The maximum zone-centre phonon frequency without LO shift, elastic constant C12, mean nearest-neighbour distance and density of crystals that contain zirconium

I ran EAM calculations in LAMMPS for 9 crystals that contain zirconium, and the table gives the maximum zone-centre phonon frequency without LO shift, elastic constant C12, mean nearest-neighbour distance and density that came out of them.

| crystal | max. phonon at Γ, no LO shift (cm⁻¹) | C12 (GPa) | mean nearest-neighbour distance (Å) | density (g/cm³) |
|---|---|---|---|---|
| Zr2TiAl (P4/mmm) | 245.2 | 58 | 3.04 | 5.2 |
| MgZr2Ti (P4/mmm) | 289.3 | 54 | 3.03 | 5.0 |
| Zr2Ta (P3m1) | 204.1 | 105 | 2.95 | 9.5 |
| Zr2FeAu3 (R-3m) | 233.3 | 154 | 2.82 | 12.7 |
| Zr4CoAu (I422) | 227.2 | 124 | 2.81 | 8.4 |
| Zr4CoAg (I422) | 262.4 | 124 | 2.79 | 7.4 |
| ZrTiCu2 (P4mm) | 280.5 | 45 | 2.69 | 7.2 |
| ZrCu2Pd (P4/mmm) | 261.7 | 72 | 2.69 | 9.0 |
| ZrTiCu2 (P4/mmm) | 251.1 | 113 | 2.69 | 7.2 |

The elastic constant C12 ranges from 45 GPa for ZrTiCu2 (P4mm) to 154 GPa for Zr2FeAu3. Crystals with a higher elastic constant C12 mostly have a higher density as well. The tendency does not hold for Zr4CoAg and Zr2Ta. The elastic constant C12 of Zr4CoAg is 124 GPa and that of Zr2Ta is 105 GPa, but the density of Zr4CoAg, 7.4 g/cm³, is lower than the 9.5 g/cm³ of Zr2Ta. Comparing ZrTiCu2 (P4/mmm) with ZrCu2Pd gives another exception. With 113 GPa against 72 GPa, the elastic constant C12 of ZrTiCu2 (P4/mmm) is higher, whereas its density is lower: 7.2 g/cm³ against 9.0 g/cm³. If I take the 4 crystals that contain titanium, their elastic constants C12 average 68 GPa. For the rest of the table the average is 116 GPa.